**Computed mean nearest-neighbour distance and minimum direct gap for crystals of three elements**

Below are 16 crystals of three elements. For each one the table gives the mean nearest-neighbour distance and minimum direct gap, as calculated with r2SCAN+D3(BJ)-ATM in the unnamed code.

\begin{tabular}{lrr}
\hline
crystal & mean nearest-neighbour distance (Å) & minimum direct gap (eV) \\
\hline
Ca2Ge3O8 (C2/m) & 1.9349 & 4.290 \\
Lu2Ti2O7 (Fd-3m) & 2.0043 & 3.137 \\
SnSiO4 (Cmmm) & 1.8299 & 3.085 \\
Be2PI (R3m) & 2.1838 & 2.909 \\
H6C8S (P2\_1) & 1.2003 & 2.891 \\
ScVO4 (I4\_1/a) & 1.8019 & 2.769 \\
GaInO3 (R32) & 2.0222 & 2.579 \\
Mg3CdTe4 (P-4m2) & 2.7898 & 2.506 \\
HfSeS (P3m1) & 2.5845 & 1.935 \\
La4Se3N2 (Pnnm) & 2.6101 & 1.743 \\
Ga2InN3 (P6\_3mc) & 1.9666 & 0.966 \\
GaAgSe2 (I-42d) & 2.4699 & 0.876 \\
BaCd2As2 (P-3m1) & 2.8526 & 0.771 \\
HfTiS4 (P-3m1) & 2.4836 & 0.720 \\
GaCuSe2 (I-42d) & 2.4037 & 0.622 \\
HgZnTe2 (P-4m2) & 2.6942 & 0.523 \\
\hline
\end{tabular}

Of all entries, Ca2Ge3O8 has the largest minimum direct gap at 4.290 eV, and HgZnTe2 has the smallest minimum direct gap at 0.523 eV. In most cases, the crystals with a larger minimum direct gap show a smaller mean nearest-neighbour distance. Counterexample: Mg3CdTe4, minimum direct gap 2.506 eV, mean nearest-neighbour distance 2.7898 Å, against GaCuSe2, minimum direct gap 0.622 eV, mean nearest-neighbour distance 2.4037 Å. The minimum direct gap is larger for Mg3CdTe4, the mean nearest-neighbour distance larger. On average, the minimum direct gap is 3.172 eV for the 5 crystals that contain oxygen, and 1.497 eV for the others. A similar minimum direct gap does not guarantee a similar mean nearest-neighbour distance. For Be2PI the values are 2.909 eV and 2.1838 Å, for H6C8S they are 2.891 eV and 1.2003 Å.